**Results for crystals of space group Cm: band gaps**

For this part of the work we calculated the band gaps of 10 crystals of space group Cm, using PBE as implemented in VASP, and the results are collected in the table below. We took the crystal structures as relaxed earlier with PBEsol. The mean atomic mass in the table is not a result of the calculations but follows directly from the formula.

```
crystal	mean atomic mass (u)	band gap (eV)
Nb3AsP2	69.3	0.000
Li4Al2Ga4GeSn	46.0	0.000
Nb2AsP	72.9	0.000
In3Sn	115.8	0.000
Pb2Bi2Te5	163.4	0.169
AlGa6SbAs6	72.6	0.295
Sc3SbTe3Se3	87.6	0.645
ZnCdSe2	83.9	0.905
WSnO5	54.6	2.112
La3YO6	60.2	3.935
```

We see no clear relation between the band gap and the mean atomic mass in this table.